## Calculated Debye temperature, longitudinal speed of sound and band gap of crystals of space group P-3m1 that contain copper

Calculations with r2SCAN in the unnamed plane-wave code gave the Debye temperature, longitudinal speed of sound and band gap of 10 crystals of space group P-3m1 that contain copper, which the table reports.

```
crystal,elastic Debye temperature (K),longitudinal speed of sound (km/s),band gap (eV)
Sc3CoCu2,374.74,5.5,0.0
CuPdSn2,249.31,4.1,0.0
CuAuSn2,218.31,3.6,0.0
AlCu2Ru,424.58,5.8,0.0
AlCu2Ag,328.59,4.8,0.0
GaInCu2O4,394.15,5.8,0.8
ScInCu2O4,401.89,6.1,1.1
ScGaCu2O4,466.52,6.6,1.4
AlGaCu2O4,556.25,7.0,1.7
ScAlCu2O4,526.40,7.1,2.2
```

In most cases, a higher longitudinal speed of sound goes with a larger band gap. In the series ScAlCu2O4 2.2 eV, ScGaCu2O4 1.4 eV, ScInCu2O4 1.1 eV, one element moves down a group of the periodic table, and the band gap falls at every step.